### Calculated values of volume per atom, effective electron mass and band gap for crystals that contain indium

Using VASP 6.6.1 with PBE, the volume per atom, effective electron mass and band gap were calculated for 12 crystals that contain indium, and the table below presents them side by side.

```
crystal            volume per atom (Å³)  electron mass (mₑ)  band gap (eV)
SrAlInS4 (Ama2)                  25.426               0.368           2.74
Zn2Al3InO8 (Cm)                  10.804               0.284           2.10
Al3Ga3In2N8 (P-4)                12.294               0.177           1.63
AlInP2 (P-4m2)                   23.423               0.155           1.57
Y2AlGaIn2N6 (Pm)                 12.318               0.162           1.23
Y2Sc3In3N8 (Pmm2)                12.934               0.266           1.05
AlIn2BN4 (Pm)                    12.083               0.144           0.77
AlIn4P5 (R3m)                    25.240               0.069           0.77
AlGaIn6Se8 (Amm2)                29.366               0.465           0.51
Al2InSb3 (P3m1)                  32.205               0.037           0.44
InBN2 (R-3m)                      9.121               0.748           0.39
ScInCdC2 (P-4m2)                 17.345               0.211           0.35
```

Of all the crystals in the table, SrAlInS4 has the largest band gap, at 2.74 eV, whereas ScInCdC2 has the smallest band gap, at 0.35 eV. No clear trend emerges when the volume per atom is set against the band gap for the crystals listed here. If we separate out the 9 crystals that contain aluminium, their mean band gap is 1.31 eV, while the others average 0.60 eV.